**Computed formation energy, volume per atom and density across crystals that contain cadmium**

We calculated the formation energy, volume per atom and density for 10 crystals that contain cadmium using PBEsol in VASP, and the results are gathered in the table. The mean atomic mass in the table is taken from the formula, not from the calculations.

```
crystal	formation energy (eV/atom)	volume per atom (Å³)	mean atomic mass (u)	density (g/cm³)
Zn4CdAu2Pt (R-3m)	-0.23	15.43	120.4	12.950
ZrCd3 (Cu3Au type)	-0.14	20.49	107.1	8.682
ScCdCuO3 (P3m1)	-1.76	11.56	44.8	6.440
CdGeAs4C2 (P-6m2)	0.82	16.44	63.6	6.422
Zn2CdO3 (P6_3mc)	-1.29	13.20	48.5	6.104
CdSn2PbS4 (C2/m)	-0.49	23.36	85.7	6.088
CdGeSn4Se3S3 (P2/m)	-0.40	23.66	82.7	5.809
ZnCdTe2 (Pmc2_1)	-0.38	30.97	108.2	5.805
MgZnCd2Te4 (I-4)	-0.49	32.32	103.1	5.297
CdSnPbCl6 (P312)	-1.06	27.91	72.3	4.304
```

At 12.950 g/cm³, Zn4CdAu2Pt tops the table in density, while CdSnPbCl6 sits at the bottom with 4.304 g/cm³. As a rough rule in this set, the higher the density, the smaller the volume per atom, with some pairs breaking the pattern. A case that breaks the pattern is ZrCd3. Its density of 8.682 g/cm³ is higher than the 6.104 g/cm³ of Zn2CdO3, and yet its volume per atom, at 20.49 Å³, is larger than the 13.20 Å³ of Zn2CdO3. The mean atomic mass of ZrCd3 is 107.1 u, that of Zn2CdO3 only 48.5 u. This is why ZrCd3 ends up denser although it has the larger volume per atom, since density is mass per atom over volume per atom. A similar density does not guarantee a similar volume per atom. Compare Zn2CdO3 (6.104 g/cm³, 13.20 Å³) with CdSn2PbS4 (6.088 g/cm³, 23.36 Å³). Keep in mind that such calculations say nothing about whether each of these crystals can actually be made. Some are known only from calculations.